The table below collects the maximum shift of a host atom and defect formation energy of 8 silicon vacancies, all of them calculated with PBEsol in VASP 6.6.1.

| crystal | crystal structure | defect | max. shift of a host atom (Å) | defect formation energy (eV) |
|---|---|---|---|---|
| Si6GeC5 | R3 | Si vacancy (site 1 of 4), cell of 23 atoms | 0.7 | 5.273 |
| ZrTiPd2Si4 | Pm | Si vacancy (site 2 of 4), cell of 31 atoms | 0.5 | 0.965 |
| Si5GeSnC5 | P3m1 | Si vacancy (site 3 of 5), cell of 35 atoms | 0.4 | 5.033 |
| MgSiN2 | P3m1 | Si vacancy, cell of 35 atoms | 0.4 | 7.460 |
| Si2GeN4 | Imma | Si vacancy (6-fold site), cell of 27 atoms | 0.3 | 9.222 |
| NbSi2C3 | P3m1 | Si vacancy (site 1 of 2), cell of 23 atoms | 0.2 | 5.904 |
| ZrPtSi2 | Pmc2_1 | Si vacancy (next to 2 Pt, 4 Si and 4 Zr), cell of 31 atoms | 0.1 | 2.333 |
| CoNi3Si8 | Pmmm | Si vacancy (next to 4 Ni), cell of 23 atoms | 0.0 | 1.586 |

In this table the maximum shift of a host atom does not follow the defect formation energy in any evident manner. The maximum shifts of a host atom range from 0.0 Å for the Si vacancy in CoNi3Si8 up to 0.7 Å for the Si vacancy in Si6GeC5. Grouping the crystals shows a mean maximum shift of a host atom of 0.5 Å for the 3 that contain germanium, set against 0.2 Å for all the others. All defects are taken to be neutral, with energies given for the exchange of atoms with the pure elements.